# Band gap and effective electron mass of crystals that contain oxygen

We calculated the band gap and effective electron mass of 7 crystals that contain oxygen. The method was revPBE, and the runs were done in Quantum ESPRESSO 7.5. Before these calculations, the crystal structures had been relaxed. The method for that was PBE. Keep in mind that the mean atomic mass is not computed. It is fixed by the formula.

| crystal | mean atomic mass (u) | band gap (eV) | electron mass (mₑ) |
|---|---|---|---|
| MgAl2O4 (R3m) | 20.3 | 4.53 | 0.4 |
| Li2MgSi2O6 (R-3) | 17.3 | 3.59 | 0.5 |
| Ba2Hf4SnPbO12 (Pmm2) | 75.3 | 3.36 | 1.0 |
| Y2ZnO4 (R3m) | 43.9 | 2.44 | 0.4 |
| Ba2HfTiO6 (P4/mmm) | 59.7 | 1.81 | 0.7 |
| TaHO2 (P4/mmm) | 53.5 | 1.45 | 0.5 |
| TaPb2BiO6 (Fm-3m) | 90.0 | 0.83 | 0.3 |

MgAl2O4 has the largest band gap here, 4.53 eV. TaPb2BiO6 has the smallest, 0.83 eV. Put the band gap next to the mean atomic mass. Where the band gap is larger, the mean atomic mass is mostly lower. Ba2Hf4SnPbO12 and TaHO2 break the pattern. The band gap of Ba2Hf4SnPbO12 is larger: 3.36 eV against 1.45 eV. But its mean atomic mass is higher: 75.3 u against 53.5 u.

We should keep in mind that not all of these crystals may be makeable. Calculations of this kind cannot show that. Some exist only on paper.